### Calculated formation energy and band gap of crystals of space group Ama2 that contain sulfur

For 10 crystals of space group Ama2 that contain sulfur we collect here the formation energy and band gap, obtained from calculations with r2SCAN in GPAW 26.7.0. The mean atomic mass column needs no calculation, since it is fixed by the formula of each crystal.

<table>
<tr><th>crystal</th><th>formation energy (eV/atom)</th><th>band gap (eV)</th><th>mean atomic mass (u)</th></tr>
<tr><td>Ga2CdS4</td><td>−0.807</td><td>1.41</td><td>54</td></tr>
<tr><td>LiHS</td><td>−0.880</td><td>3.94</td><td>13</td></tr>
<tr><td>CuAg2AsS4</td><td>−0.103</td><td>0.00</td><td>60</td></tr>
<tr><td>CdCu2SiS4</td><td>−0.492</td><td>0.00</td><td>49</td></tr>
<tr><td>ZnAg2SnS4</td><td>−0.484</td><td>0.44</td><td>66</td></tr>
<tr><td>GaInCdS4</td><td>−0.812</td><td>1.67</td><td>61</td></tr>
<tr><td>Cu2HgGeS4</td><td>−0.301</td><td>0.00</td><td>66</td></tr>
<tr><td>Ga4TeSeS2</td><td>−0.443</td><td>0.37</td><td>69</td></tr>
<tr><td>GaCuS2</td><td>−0.675</td><td>0.00</td><td>49</td></tr>
<tr><td>Cu2ZnSnS4</td><td>−0.504</td><td>0.00</td><td>55</td></tr>
</table>

A useful split is between the 5 crystals that contain copper and the others. The mean band gap is 0.00 eV for the former and 1.57 eV for the latter. Crystals with a higher formation energy mostly show a smaller band gap, even if a few do not follow this pattern. A counterexample is provided by ZnAg2SnS4 and GaCuS2. With a formation energy of −0.484 eV/atom, ZnAg2SnS4 lies above GaCuS2 at −0.675 eV/atom, but its band gap, at 0.44 eV, is larger than the 0.00 eV found for GaCuS2. Likewise, Ga4TeSeS2 and Cu2ZnSnS4 do not follow the general pattern: the formation energy is higher for Ga4TeSeS2 (−0.443 eV/atom) than for Cu2ZnSnS4 (−0.504 eV/atom), while the band gap is larger for Ga4TeSeS2 (0.37 eV) than for Cu2ZnSnS4 (0.00 eV). Whether every crystal listed here can be made is not something these calculations can answer, and some are known only on paper.